# Calculated elastic constant C13, formation energy and mean nearest-neighbour distance of crystals that contain tungsten

The following table summarises elastic constant C13, formation energy and mean nearest-neighbour distance for 10 crystals that contain tungsten. The values were computed in UPET at the PET-OMat-S level.

| crystal | structure | C13 (GPa) | formation energy (eV/atom) | mean nearest-neighbour distance (Å) |
|---|---|---|---|---|
| W3Mo4 | R3m | 197 | 0.39 | 2.7074 |
| NiW | R-3m | 131 | 0.25 | 2.6705 |
| WSi2 | I4/mmm | 103 | -0.33 | 2.6098 |
| WSi | WC type | 202 | -0.06 | 2.5327 |
| AlCo6W | P-6m2 | 107 | -0.12 | 2.4933 |
| ZrW2N3 | P-3m1 | 300 | -0.50 | 2.1823 |
| TaWMo2N2 | P4mm | 189 | -0.45 | 2.1766 |
| TiWCN | R3m | 204 | -0.70 | 2.1357 |
| HfV2WN2 | P4mm | 159 | -0.75 | 2.1199 |
| Ta2W3MoN6 | P3m1 | 253 | -0.35 | 1.9887 |

A higher formation energy mostly goes with a larger mean nearest-neighbour distance. The tendency does not hold for Ta2W3MoN6 compared with ZrW2N3. With formation energy values of -0.35 eV/atom and -0.50 eV/atom, their mean nearest-neighbour distances are 1.9887 Å and 2.1823 Å, so the mean nearest-neighbour distance of Ta2W3MoN6 is smaller. Of the crystals listed, W3Mo4 has the highest formation energy, at 0.39 eV/atom, and HfV2WN2 the lowest, at -0.75 eV/atom. The 5 crystals that contain nitrogen have a mean formation energy of -0.55 eV/atom, the others one of 0.03 eV/atom.